Each row of the table is one of 10 point defects in crystals that contain gallium, and the columns give its distance to the site's neighbours and change in volume per atom. The numbers were calculated in GPAW with PBE.

```json
[
  {"crystal": "GaMo3", "crystal structure": "Pm-3n", "defect": "Li-doped, cell of 32 atoms", "mean distance to neighbours (Å)": 2.751, "change in volume (%)": -0.431},
  {"crystal": "GaAgSe2", "crystal structure": "I-42d", "defect": "As-doped, cell of 32 atoms", "mean distance to neighbours (Å)": 2.514, "change in volume (%)": -0.116},
  {"crystal": "GaAs", "crystal structure": "wurtzite", "defect": "Zn-doped, cell of 48 atoms", "mean distance to neighbours (Å)": 2.466, "change in volume (%)": -0.251},
  {"crystal": "GaBAs2", "crystal structure": "P-4m2", "defect": "25% Si", "mean distance to neighbours (Å)": 2.409, "change in volume (%)": -0.649},
  {"crystal": "Ga7Te10", "crystal structure": "R32", "defect": "Cl-doped, cell of 34 atoms", "mean distance to neighbours (Å)": 2.421, "change in volume (%)": 0.046},
  {"crystal": "SrAlGaTe4", "crystal structure": "I222", "defect": "La-doped, cell of 28 atoms", "mean distance to neighbours (Å)": 3.418, "change in volume (%)": -1.796},
  {"crystal": "ZrGa2", "crystal structure": "Cmmm", "defect": "4.17% Zn", "mean distance to neighbours (Å)": 2.914, "change in volume (%)": -0.174},
  {"crystal": "AlGa5As6", "crystal structure": "C222", "defect": "Ge-doped, cell of 24 atoms", "mean distance to neighbours (Å)": 2.535, "change in volume (%)": 1.409},
  {"crystal": "AlGa", "crystal structure": "R-3m", "defect": "12.5% Sn", "mean distance to neighbours (Å)": 2.997, "change in volume (%)": 3.723},
  {"crystal": "Ga6As5P", "crystal structure": "P3m1", "defect": "Si-doped, cell of 36 atoms", "mean distance to neighbours (Å)": 2.366, "change in volume (%)": 0.312}
]
```

Knowing the distance to the site's neighbours of a crystal in this table tells you little about its change in volume per atom. On average, the change in volume per atom is 1.112 % for the 3 crystals that contain aluminium, and -0.180 % for the rest.